Volume per atom, density and band gap of crystals that contain gallium

optPBE-vdW calculations in VASP gave the volume per atom, density and band gap listed here for 10 crystals that contain gallium.

| crystal | structure | volume per atom (Å³) | density (g/cm³) | band gap (eV) |
|---|---|---|---|---|
| Ga3AgAs2Te2 | P-4m2 | 27.947 | 5.36 | 0.00 |
| Ga3InTe2S4 | Cm | 28.215 | 4.16 | 1.76 |
| Zn2GaAgSe4 | I-42m | 24.985 | 5.19 | 0.54 |
| MnGa2 | P4/mmm | 16.223 | 6.63 | 0.00 |
| BaGa3Cu | I4mm | 22.266 | 6.12 | 0.00 |
| Zn2GaPN4 | I-4 | 11.007 | 5.42 | 2.26 |
| LaGaAu2O4 | C2/m | 16.203 | 8.54 | 0.97 |
| GaInTeS2 | Cc | 29.709 | 4.21 | 1.56 |
| Ga3SbAsP | Cm | 24.960 | 4.84 | 0.00 |
| GaAs | zinc blende | 24.060 | 4.99 | 0.00 |

Density and volume per atom mostly run opposite: a higher density usually comes with a smaller volume per atom. One exception is Ga3AgAs2Te2 compared with Ga3SbAsP: a higher density (5.36 g/cm³ against 4.84 g/cm³), but a larger volume per atom (27.947 Å³ against 24.960 Å³). Ga3AgAs2Te2 is denser than Ga3SbAsP despite its larger volume per atom, because its atoms are heavier on average (90.26 u against 72.80 u). MnGa2 and Zn2GaPN4 are another exception: MnGa2 has the higher density (6.63 g/cm³ against 5.42 g/cm³), but its volume per atom is larger (16.223 Å³ against 11.007 Å³). MnGa2 has the larger volume per atom, yet it is denser than Zn2GaPN4. Its atoms average 64.79 u, against 35.94 u for Zn2GaPN4, and that difference in mass decides the density. Averaged over the 3 crystals that contain tellurium, the density is 4.58 g/cm³. For the others it is 5.96 g/cm³. The density of Ga3AgAs2Te2 and of Zn2GaPN4 is almost equal, 5.36 g/cm³ and 5.42 g/cm³, yet the volume per atom differs clearly, 27.947 Å³ against 11.007 Å³. Of all entries, LaGaAu2O4 has the highest density (8.54 g/cm³) and Ga3InTe2S4 the lowest density (4.16 g/cm³).